# Table of Drude plasma energy and Fermi velocity for crystals that contain hafnium

The 10 crystals that contain hafnium in the table come with their Drude plasma energy and Fermi velocity. These are PBE results from VASP.

| crystal | Drude plasma energy (eV) | mean Fermi velocity (×10⁵ m/s) |
|---|---|---|
| HfTiSi2 (R-3m) | 2.416 | 4.03 |
| Hf2CN (P4/mmm) | 6.404 | 8.98 |
| HfTiGe2 (R-3m) | 2.388 | 3.94 |
| HfNbC2 (P4/mmm) | 6.049 | 7.01 |
| Zr3Hf (Cu3Au type) | 6.184 | 4.37 |
| HfTiB2 (R-3m) | 5.953 | 5.09 |
| HfCrC2 (R-3m) | 4.464 | 2.90 |
| ZrHfB2 (P4/mmm) | 6.810 | 6.45 |
| HfNbGe2 (R-3m) | 3.843 | 3.92 |
| HfTaC2 (P-3m1) | 4.902 | 5.99 |

Hf2CN has the highest Fermi velocity here (8.98 ×10⁵ m/s). HfCrC2 has the lowest (2.90 ×10⁵ m/s). A higher Drude plasma energy mostly goes with a higher Fermi velocity here.

Zr3Hf breaks the pattern when set beside HfTaC2. Its Drude plasma energy is higher (6.184 eV against 4.902 eV). Its Fermi velocity, however, is lower (4.37 ×10⁵ m/s against 5.99 ×10⁵ m/s). The comparison of HfCrC2 with HfTiSi2 gives one more exception. Here HfCrC2 has the higher Drude plasma energy of the two, at 4.464 eV compared with 2.416 eV. But HfCrC2 has a lower Fermi velocity, at 2.90 ×10⁵ m/s compared with 4.03 ×10⁵ m/s for HfTiSi2.